Table of minimum direct gap and volume per atom, calculated with LDA in SIESTA 5.4.2, covering 15 crystals that contain germanium.

| crystal | minimum direct gap (eV) | volume per atom (Å³) |
|---|---|---|
| ScGeBiTe4 (R3m) | 0.693 | 29.328 |
| GeTe (Pnma) | 0.172 | 25.999 |
| Ge4SnTe4S (R3m) | 0.431 | 25.779 |
| Si2Ge (I4_1/amd) | 0.382 | 20.657 |
| Si7Ge (Amm2) | 0.540 | 20.273 |
| AlGe2SbS5 (P3m1) | 0.590 | 19.647 |
| ZrPtGe (half-Heusler) | 1.900 | 18.934 |
| GeO2 (P3_121) | 3.186 | 12.599 |
| NaLiTa2Ge2O10 (C2) | 3.290 | 11.969 |
| Zr2SiGeO8 (I-4m2) | 4.785 | 11.120 |
| Si2GeN4 (P2_1/m) | 3.845 | 10.954 |
| HfGeO4 (Cmmm) | 1.409 | 10.812 |
| GeSnO4 (Cmmm) | 0.651 | 10.776 |
| ZrSiGe2O8 (Pmmm) | 1.249 | 9.839 |
| Hf2SiGeO8 (I-4) | 4.553 | 9.695 |

There is a general tendency here for a larger volume per atom to go with a smaller minimum direct gap. GeO2 goes against this: its volume per atom is larger than that of GeSnO4 (12.599 Å³ against 10.776 Å³), yet its minimum direct gap of 3.186 eV is larger than the 0.651 eV of GeSnO4. NaLiTa2Ge2O10 and ZrSiGe2O8 also go against the trend. NaLiTa2Ge2O10 has the larger volume per atom (11.969 Å³ against 9.839 Å³), yet its minimum direct gap is larger (3.290 eV against 1.249 eV). Although Si2GeN4 and HfGeO4 are close in volume per atom, at 10.954 Å³ and 10.812 Å³, their minimum direct gaps of 3.845 eV and 1.409 eV are well apart. Mean volume per atom: 27.035 Å³ for the 3 crystals that contain tellurium, 13.940 Å³ for the rest.